Properties of crystals that contain aluminium: band gap, elastic constant C12, elastic constant C13 and density

Calculations with PBEsol in Quantum ESPRESSO supplied the band gap, elastic constant C12, elastic constant C13 and density shown below for 9 crystals that contain aluminium. Calculations with PBEsol usually underestimate band gaps relative to measured values.

```
crystal,structure,band gap (eV),C12 (GPa),C13 (GPa),density (g/cm³)
AlB3N4,P-4m2,3.1,38.0,173.76,3.5
Al2CO,P-4m2,0.9,80.5,123.24,3.1
Al2CS,I-42d,1.5,85.6,90.47,2.7
AlGa2N3,P-3m1,1.6,127.0,82.97,6.4
Al3Ag,P-6m2,0.0,62.3,71.00,4.8
AlO,I4/mmm,2.6,212.3,62.76,2.8
Al5As3P2,I-4m2,1.3,32.5,58.48,3.2
GaAlAs2,I-42d,1.2,52.3,52.22,4.5
Al2TeC,R3m,0.0,39.2,30.85,4.2
```

The values give no sign of a systematic link between the elastic constant C12 and the band gap. The elastic constant C12 is highest for AlO and lowest for Al5As3P2, the two values being 212.3 GPa and 32.5 GPa.